The following table presents calculated values of the change in volume per atom and distance to the site's neighbours for 15 point defects in crystals that contain gallium. The calculations were performed in VASP with PBE.

| crystal | crystal structure | defect | change in volume (%) | mean distance to neighbours (Å) |
|---|---|---|---|---|
| AlGaO3 | C2/m | 25% Pb | 7.5 | 2.147 |
| Ga6Sb2As3P | Pmm2 | 16.7% Sn | 6.1 | 2.753 |
| Ga3AlN4 | Pmc2_1 | Sn-doped, cell of 32 atoms | 3.8 | 2.108 |
| Ga2O3 | R-3c | Pb-doped, cell of 40 atoms | 3.7 | 2.287 |
| Ga4P3N | P-43m | Si-doped, cell of 32 atoms | 3.7 | 2.421 |
| Al2Ga2As3P | P3m1 | 8.33% Te | 2.4 | 2.719 |
| Ga2CdO4 | spinel | In-doped, cell of 28 atoms | 2.4 | 2.193 |
| GaB2P3 | Cmc2_1 | Sn-doped, cell of 24 atoms | 2.2 | 2.478 |
| Ga2AsP | Cm | 12.5% S | 1.3 | 2.495 |
| Al2Ga2AsP3 | Amm2 | 12.5% Cd | 1.3 | 2.559 |
| AlGa5Sb3P3 | P3m1 | 5% Ge | 0.4 | 2.597 |
| AlGa5N6 | Cm | Si-doped, cell of 36 atoms | 0.0 | 1.794 |
| Al2Ga3As3P2 | Imm2 | 6.67% Fe | -0.4 | 2.370 |
| AlGa2Sb3 | P3m1 | 12.5% Zn | -0.6 | 2.655 |
| Al5GaAsP5 | Cm | 20% S | -0.8 | 2.422 |

For the crystals considered here, the change in volume per atom and the distance to the site's neighbours vary largely independently of each other. The distance to the site's neighbours ranges from 1.794 Å for Si-doped AlGa5N6 to 2.753 Å for Ga6Sb2As3P with 16.7% Sn.